## Comparison of minimum direct gap, effective electron mass and mean nearest-neighbour distance across crystals of four elements

Calculations with r2SCAN in VASP were carried out for 15 crystals of four elements, and the resulting minimum direct gap, effective electron mass and mean nearest-neighbour distance are tabulated below.

| crystal | structure | minimum direct gap (eV) | electron mass (mₑ) | mean nearest-neighbour distance (Å) |
|---|---|---|---|---|
| Li4Nb4SO7 | Cm | 1.7 | 2.2 | 2.101 |
| LuScIn2O6 | I-42m | 2.3 | 1.1 | 2.120 |
| BaZrAl2O6 | P2_1/c | 4.7 | 1.0 | 1.869 |
| Ca3HfTiO7 | I4mm | 2.6 | 0.7 | 2.071 |
| HfZnCu2Se4 | I-4 | 1.6 | 0.5 | 2.445 |
| LuYSi2O7 | C2/m | 5.3 | 0.5 | 1.737 |
| SiGeSn2O8 | R3m | 3.2 | 0.4 | 1.704 |
| NaCa4AsO3 | P-6m2 | 1.4 | 0.4 | 2.361 |
| Sc6AlInN8 | C2/m | 1.0 | 0.3 | 2.181 |
| SiGe2SnO8 | C2/m | 2.7 | 0.3 | 1.841 |
| ZnAlNO | Pmc2_1 | 2.9 | 0.3 | 1.864 |
| Al4SbAsP2 | Pmm2 | 1.0 | 0.3 | 2.436 |
| ScAl2In2N5 | I-4m2 | 1.6 | 0.2 | 2.010 |
| MgCdHgS3 | P3m1 | 1.1 | 0.1 | 2.501 |
| ZnInAgTe3 | Cm | 0.5 | 0.1 | 2.688 |

- Of the crystals listed, LuYSi2O7 has the largest minimum direct gap (5.3 eV), while ZnInAgTe3 has the smallest minimum direct gap (0.5 eV).
- If the crystals are compared pairwise, the one with the larger minimum direct gap mostly has the smaller mean nearest-neighbour distance.
- If HfZnCu2Se4 is compared with Sc6AlInN8, the tendency is seen to be reversed. The minimum direct gap of HfZnCu2Se4 (1.6 eV) is larger than that of Sc6AlInN8 (1.0 eV), whereas its mean nearest-neighbour distance (2.445 Å) is larger than that of Sc6AlInN8 (2.181 Å).
- The table may be divided into the 3 crystals that contain silicon and the others. The mean minimum direct gap is 3.7 eV in the first group and 1.9 eV in the second.